The table below lists the change in volume per atom, distance to the site's neighbours and maximum gap near the Fermi level of 7 cerium-doped crystals that contain oxygen, calculated with PBEsol in the unnamed plane-wave code.

```
crystal  crystal structure                      defect  change in volume (%)  mean distance to neighbours (Å)  max. gap near the Fermi level (eV)
Y2O3                  Ia-3  Ce-doped, cell of 40 atoms                   0.9                             2.35                               3.991
Ta2O5                 C2/c  Ce-doped, cell of 42 atoms                   2.5                             2.22                               2.079
ZrO2                P2_1/c  Ce-doped, cell of 24 atoms                   2.9                             2.26                               2.111
HfO2                P2_1/c  Ce-doped, cell of 24 atoms                   3.1                             2.26                               2.069
Al2O3                 Pbcn  Ce-doped, cell of 40 atoms                   5.2                             2.29                               4.556
SrTiO3    cubic perovskite  Ce-doped, cell of 40 atoms                   5.3                             2.11                               1.824
TiO2              P4_2/mnm  Ce-doped, cell of 24 atoms                   7.9                             2.20                               1.848
```

Of all entries, Ce-doped Al2O3 had the largest maximum gap near the Fermi level (4.556 eV) and Ce-doped SrTiO3 the smallest (1.824 eV). A larger distance to the site's neighbours mostly went together with a larger maximum gap near the Fermi level. The trend did not hold for Ce-doped Y2O3 compared with Ce-doped Al2O3. Although Ce-doped Y2O3 had the larger distance to the site's neighbours (2.35 Å versus 2.29 Å), its maximum gap near the Fermi level (3.991 eV) was smaller than that of Ce-doped Al2O3 (4.556 eV).